**Crystals of space group I4/mmm that contain selenium: density, volume per atom and formation energy**

The density, volume per atom and formation energy listed here for 11 crystals of space group I4/mmm that contain selenium are calculated values (PBE, VASP). The mean atomic mass is given by the formula rather than calculated.

| crystal | density (g/cm³) | mean atomic mass (u) | volume per atom (Å³) | formation energy (eV/atom) |
|---|---|---|---|---|
| Al2SeO2 | 4.3 | 33 | 12.647 | -1.8060 |
| Mg4Te2SeS | 4.1 | 58 | 23.191 | -1.0188 |
| Zr2HfSe6 | 6.5 | 93 | 23.791 | -0.9975 |
| BaAg2Se2 | 6.7 | 102 | 25.388 | -0.8757 |
| BaCu2Se2 | 6.4 | 84 | 21.881 | -0.8735 |
| BaAu2Se2 | 9.2 | 138 | 24.873 | -0.6716 |
| ZnPb2Se3 | 7.2 | 119 | 27.385 | -0.4543 |
| Ge2SnSe3 | 5.6 | 83 | 24.554 | -0.2667 |
| Ge4SnSe5 | 5.6 | 80 | 23.943 | -0.2428 |
| Ge3SeS2 | 4.8 | 60 | 20.996 | -0.1947 |
| ZnHg3Se2S2 | 8.3 | 111 | 22.118 | -0.0938 |

In this table, a larger volume per atom usually comes with a higher mean atomic mass. Not every pair fits. Although the volume per atom of Ge2SnSe3 is larger than that of ZnHg3Se2S2 (24.554 Å³, 22.118 Å³), its mean atomic mass, 83 u, is lower than the 111 u of ZnHg3Se2S2.

Mg4Te2SeS is another exception: its volume per atom is larger than that of BaCu2Se2 (23.191 Å³ against 21.881 Å³), yet its mean atomic mass, 58 u, is lower than the 84 u of BaCu2Se2. The volume per atom ranges from 12.647 Å³ for Al2SeO2 to 27.385 Å³ for ZnPb2Se3.

PBE usually gives volumes slightly larger than measured, and so densities slightly too low.